### Density of states near the Fermi level, formation energy and mean nearest-neighbour distance across crystals of space group P4/nmm

Here are density of states near the Fermi level, formation energy and mean nearest-neighbour distance for 10 crystals of space group P4/nmm. All values come from r2SCAN calculations run in the unnamed plane-wave code.

<table>
<tr><th>crystal</th><th>DOS within 0.2 eV of the Fermi level (states/eV per atom)</th><th>formation energy (eV/atom)</th><th>mean nearest-neighbour distance (Å)</th></tr>
<tr><td>ThSbSe</td><td>0.44</td><td>-1.458</td><td>3.04</td></tr>
<tr><td>Sc2Sb</td><td>0.85</td><td>-0.914</td><td>2.95</td></tr>
<tr><td>BaCuTe2</td><td>0.21</td><td>-1.080</td><td>2.84</td></tr>
<tr><td>HfTaSi</td><td>0.37</td><td>-0.696</td><td>2.72</td></tr>
<tr><td>LaFeAsSe</td><td>0.56</td><td>-0.877</td><td>2.68</td></tr>
<tr><td>SrSnP</td><td>0.26</td><td>-0.878</td><td>2.66</td></tr>
<tr><td>ZrCoGe2</td><td>0.44</td><td>-0.512</td><td>2.54</td></tr>
<tr><td>NbNiGe2</td><td>0.42</td><td>-0.374</td><td>2.51</td></tr>
<tr><td>TaNbC2</td><td>0.33</td><td>-0.723</td><td>2.22</td></tr>
<tr><td>NbAlC</td><td>0.45</td><td>-0.314</td><td>2.06</td></tr>
</table>

Of all crystals in the table, ThSbSe has the largest mean nearest-neighbour distance (3.04 Å) and NbAlC the smallest mean nearest-neighbour distance (2.06 Å). In most cases the crystal with the larger mean nearest-neighbour distance has the lower formation energy. Not every pair follows it. For HfTaSi the mean nearest-neighbour distance is 2.72 Å and for SrSnP it is 2.66 Å, but the formation energy of HfTaSi (-0.696 eV/atom) is higher than that of SrSnP (-0.878 eV/atom). ZrCoGe2 and TaNbC2 are another exception: ZrCoGe2 has the larger mean nearest-neighbour distance (2.54 Å against 2.22 Å), yet its formation energy is higher than that of TaNbC2 (-0.512 eV/atom against -0.723 eV/atom).